Calculated effective hole mass and refractive index of crystals that contain tin

Collected here are the effective hole mass and refractive index of 9 crystals that contain tin. None of the values is taken from experiment, since each was obtained in a PBEsol calculation with VASP 6.6.1.

```
crystal	structure	hole mass (mₑ)	long-wavelength refractive index
CaSnB2O6	R-3	2.440	1.8
SnPb3F8	Pm-3m	2.278	1.9
SnF2	P4_12_12	1.711	1.9
SnSiO4	I-4m2	2.788	1.9
Sr2SnO4	I4/mmm	1.311	2.0
HfSiSn2O8	Cmmm	1.763	2.1
SnPbSb2Cl2O4	Amm2	1.039	2.5
TiSnPb2O6	Amm2	0.563	2.6
ScTaSn2O6	Fm-3m	0.372	2.8
```

Crystals with a larger effective hole mass tend to have a lower refractive index, although the trend is not strict. Not all crystals follow the trend, as SnSiO4 and CaSnB2O6 show. The effective hole mass is larger for SnSiO4 (2.788 mₑ versus 2.440 mₑ), but the refractive index of SnSiO4, 1.9, is higher than that of CaSnB2O6, 1.8. The refractive index of ScTaSn2O6, 2.8, is the highest in the set, whereas that of CaSnB2O6, 1.8, is the lowest.